For 10 crystals that contain nitrogen, the transverse speed of sound, Young's modulus and bulk modulus were calculated with PET-OMat-S using UPET 0.3.1 and are given below.

| crystal | transverse speed of sound (km/s) | Young's modulus (GPa) | bulk modulus (GPa) |
|---|---|---|---|
| Ta2CrCN2 (P-6m2) | 3.7 | 420.22 | 277.2 |
| Nb3CrC2N2 (Cm) | 4.6 | 405.88 | 293.2 |
| ZrNb5CN5 (P3m1) | 4.4 | 396.17 | 297.1 |
| Hf4NbCrN6 (P-3m1) | 3.3 | 335.82 | 253.4 |
| Hf5P2CN2 (Cm) | 3.0 | 258.69 | 177.6 |
| ZrHf2Sn3N8 (C2/m) | 3.4 | 240.75 | 172.9 |
| Al2B2P3N (Fmm2) | 5.5 | 205.48 | 133.6 |
| Al3Ga3P2N4 (Cm) | 4.5 | 204.70 | 132.9 |
| Al2InAs2N (Imm2) | 2.9 | 98.23 | 80.6 |
| NiN (zinc blende) | 1.7 | 53.29 | 207.8 |

In most cases, the Young's modulus is higher where the bulk modulus is higher. NiN departs from this trend: its bulk modulus of 207.8 GPa exceeds the 133.6 GPa of Al2B2P3N, yet its Young's modulus of 53.29 GPa is lower than the 205.48 GPa of Al2B2P3N.